Crystals that contain indium: bulk modulus, estimated Vickers hardness and formation energy

For 9 crystals that contain indium, the bulk modulus, estimated Vickers hardness and formation energy were calculated with MACE-MPA-0+D3(BJ) using MACE, and the results are given below.

```
crystal              bulk modulus (GPa)  estimated Vickers hardness (GPa)  formation energy (eV/atom)
Al2InSi3C3N3 (P31m)              191.91                              17.3                     -0.6625
InAs (wurtzite)                   57.64                               3.3                     -0.1907
In8As5P3 (P2)                     63.88                               3.6                     -0.1842
In4As2PN (I-4)                    74.50                               4.0                     -0.1048
Al2GaIn4P7 (R3m)                  81.63                               5.3                     -0.2945
AlGaIn3Sb5 (R3m)                  47.75                               2.9                     -0.0489
Ga3In2As5 (Cm)                    62.24                               3.9                     -0.2462
In3SbAs2 (Cmc2_1)                 51.22                               2.9                     -0.1358
In4AsP3 (Amm2)                    68.51                               3.9                     -0.1765
```

As a tendency, the estimated Vickers hardness was higher for crystals with a higher bulk modulus. In8As5P3 and Ga3In2As5 did not follow this tendency. In8As5P3 had the higher bulk modulus of the two (63.88 GPa against 62.24 GPa), but its estimated Vickers hardness of 3.6 GPa was lower than the 3.9 GPa of Ga3In2As5. The mean estimated Vickers hardness was 8.5 GPa for the 3 crystals that contain aluminium, and 3.6 GPa for the rest.